## The density of states near the Fermi level and work function of films with (0001) faces

The table below lists the density of states near the Fermi level and work function of 6 films with (0001) faces, all calculated with r2SCAN+D3(BJ) in GPAW. Before these calculations, the structures were relaxed using a different method, PBE.

```
crystal,crystal structure,film,DOS within 0.2 eV of the Fermi level (states/eV per atom),work function (eV)
LiMg2(0001),P6_3/mmc,22.7 Å,0.42,3.9
Sn(0001),P6_3/mmc,"15.4 Å, H-capped",0.02,4.6
K(0001),–,"8 Å, K at the surface",0.73,2.5
Rb(0001),–,"8 Å, Rb at the surface",0.72,2.3
Na(0001),–,"8 Å, Na at the surface",0.75,2.7
Cs(0001),hcp,13.2 Å,1.17,2.1
```

Broadly speaking, the density of states near the Fermi level falls as the work function rises, though there are some exceptions. One exception concerns Na(0001) and Rb(0001). The work function is larger for Na(0001) (2.7 eV) than for Rb(0001) (2.3 eV), while the density of states near the Fermi level of Na(0001), at 0.75 states/eV per atom, is higher than that of Rb(0001), at 0.72 states/eV per atom. The work function is largest for Sn(0001), at 4.6 eV, and smallest for Cs(0001), at 2.1 eV.